### Change in volume per atom and maximum gap near the Fermi level across a set of point defects in crystals that contain boron

These 11 point defects in crystals that contain boron are listed with their change in volume per atom and maximum gap near the Fermi level, which we calculated with r2SCAN in GPAW 26.7.0.

```
crystal	crystal structure	defect	change in volume (%)	max. gap near the Fermi level (eV)
BaAlBO3F2	P-62c	25% La	-1.447	6.962
BN	wurtzite	Se-doped, cell of 36 atoms	6.157	4.570
B6P5N	Cm	20% S	0.203	0.798
B3SbAs2	P3m1	Se-doped, cell of 24 atoms	0.639	0.526
B4SbAs3	Cm	16.7% Si	-0.935	0.841
BP	zinc blende	Zn-doped, cell of 54 atoms	2.146	1.058
B5As2P3	Imm2	16.7% S	0.053	1.076
B3AsP2	Pmm2	Ge-doped, cell of 24 atoms	4.775	0.986
GaB5As6	Pmm2	Zn-doped, cell of 24 atoms	3.777	0.544
BAs	zinc blende	12.5% Te	3.815	1.310
B6O	R-3m	25% N	0.450	1.366
```

There is no clear pattern between maximum gap near the Fermi level and change in volume per atom across these crystals. The change in volume per atom spans from BaAlBO3F2 with 25% La, at −1.447 %, to Se-doped BN, at 6.157 %.